Listed are 7 crystals of space group Imm2 together with their density, density of states near the Fermi level and lattice parameter a. The numbers come from calculations with r2SCAN+SOC, run in the unnamed plane-wave code. No calculation is behind the mean atomic mass. It is fixed by the composition given in the formula.

```
crystal	density (g/cm³)	mean atomic mass (u)	DOS within 0.2 eV of the Fermi level (states/eV per atom)	a (Å)
HfAu7Pt	18.54	194.7	0.47	4.158
TiAu7Pt	17.59	180.2	0.63	3.871
HfTaWC3	14.32	96.6	0.33	3.157
HfTaMoC3	12.11	81.9	0.37	3.164
HfTaNbC3	11.71	81.4	0.28	3.195
HfTaVC3	11.37	74.4	0.38	3.132
Cu2SnTe3	6.05	104.8	0.09	4.367
```

The lattice parameter a mostly follows the mean atomic mass. Crystals whose mean atomic mass is higher generally show a larger lattice parameter a. Compare HfTaWC3 with HfTaNbC3. The mean atomic mass is 96.6 u for HfTaWC3 and 81.4 u for HfTaNbC3, so HfTaWC3 has the higher mean atomic mass. Even so, its lattice parameter a is smaller: 3.157 Å against 3.195 Å. Of all entries, Cu2SnTe3 has the largest lattice parameter a (4.367 Å) and HfTaVC3 has the smallest lattice parameter a (3.132 Å). The 4 crystals that contain tantalum have a mean lattice parameter a of 3.162 Å. The others average 4.132 Å.